The data cover 9 crystals that contain tantalum. For each one the table gives the minimum direct gap and volume per atom. We calculated them with PBEsol, using Quantum ESPRESSO 7.5.

```
crystal,structure,minimum direct gap (eV),volume per atom (Å³)
Ta2O5,C2/c,3.346,11.955
TaNbO5,I4mm,1.291,18.812
LaYTa2O8,C2,4.071,12.803
TaPb2BiO6,R-3,1.939,14.880
TaNbAg2O6,Amm2,1.511,16.696
Ca2TaBiO6,P2_1/c,0.152,13.690
CaTa2Bi2O9,I4/mmm,2.656,13.114
YTaO4,I-4m2,3.076,14.497
K2TaNbO6,Pm,2.191,12.722
```

Crystals with a larger volume per atom mostly have a smaller minimum direct gap. There are exceptions. The trend does not hold for TaPb2BiO6 and Ca2TaBiO6. Volume per atom: 14.880 Å³ for TaPb2BiO6, 13.690 Å³ for Ca2TaBiO6. Minimum direct gap: 1.939 eV for TaPb2BiO6, 0.152 eV for Ca2TaBiO6. So TaPb2BiO6 has the larger volume per atom, but its minimum direct gap is larger. Compare LaYTa2O8 (volume per atom 12.803 Å³, minimum direct gap 4.071 eV) with K2TaNbO6 (volume per atom 12.722 Å³, minimum direct gap 2.191 eV). The volume per atom is close, the minimum direct gap is clearly different. The minimum direct gap is largest for LaYTa2O8 and smallest for Ca2TaBiO6. The values are 4.071 eV and 0.152 eV.